# Calculated band gaps of crystals that contain mercury

HISS+SOC calculations in the unnamed plane-wave code give the band gaps of the 10 crystals that contain mercury listed here. All structures had first been relaxed, using r2SCAN. The mean atomic mass is not a calculated result but follows from the formula.

| crystal | mean atomic mass (u) | band gap (eV) |
|---|---|---|
| Hg2Pb2Te3Se (Fmm2) | 159.7 | 0.4 |
| HgPbSe2 (P-4m2) | 141.4 | 0.8 |
| HgPbTe2 (P-4m2) | 165.7 | 0.2 |
| Hg2Pb2TeSe3 (Fmm2) | 147.5 | 0.7 |
| HgPbTeSe (Pmm2) | 153.6 | 0.3 |
| Cu2HgGeTeSeS2 (Cm) | 83.9 | 1.0 |
| HgS (P6_3mc) | 116.3 | 0.8 |
| Ag2HgGeSe4 (I-42m) | 100.6 | 0.7 |
| Mg2Cd2HgTe5 (R3m) | 111.2 | 1.3 |
| Cu2HgSiTeSeS2 (Cm) | 78.3 | 1.5 |

The mean atomic mass mostly falls as the band gap rises: a larger band gap tends to mean a lower mean atomic mass. Exceptions exist. For HgPbSe2, the band gap is 0.8 eV and the mean atomic mass 141.4 u, for Ag2HgGeSe4 they are 0.7 eV and 100.6 u, so the band gap of HgPbSe2 is larger while its mean atomic mass is higher. The mean band gap is 0.5 eV among the 5 crystals that contain lead and 1.1 eV among the rest. Of all entries, Cu2HgSiTeSeS2 has the largest band gap (1.5 eV) and HgPbTe2 the smallest (0.2 eV).